Elastic constant C13, maximum zone-centre phonon frequency without LO shift and elastic constant C11 of crystals of space group R-3 that contain oxygen

The following table gathers the elastic constant C13, maximum zone-centre phonon frequency without LO shift and elastic constant C11 of 9 crystals of space group R-3 that contain oxygen. All values come from calculations with MACE-MPA-0, carried out in MACE 0.3.16.

| crystal | C13 (GPa) | max. phonon at Γ, no LO shift (cm⁻¹) | C11 (GPa) |
|---|---|---|---|
| Li2MgC2O6 | -17.01 | 1379.58 | 158 |
| LiBiO3 | 13.40 | 557.83 | 150 |
| TlCuC2O6 | 38.24 | 1296.06 | 91 |
| La2CdMoO6 | 58.57 | 636.37 | 191 |
| HfCdB2O6 | 78.13 | 1166.92 | 260 |
| SnPbB2O6 | 79.77 | 1156.63 | 222 |
| GePbB2O6 | 83.24 | 1162.71 | 264 |
| Li2TaNbO6 | 94.57 | 882.98 | 266 |
| Sc3AlO6 | 106.88 | 708.01 | 308 |

In the table, Sc3AlO6 has the highest elastic constant C13 and Li2MgC2O6 the lowest, with values of 106.88 GPa and -17.01 GPa respectively. On the whole, crystals with a higher elastic constant C13 also tend to have a higher elastic constant C11, although the trend is not without exceptions. TlCuC2O6 is one case that doesn't fit. Its elastic constant C13 of 38.24 GPa is higher than the -17.01 GPa of Li2MgC2O6. Its elastic constant C11 of 91 GPa is lower than the 158 GPa of Li2MgC2O6.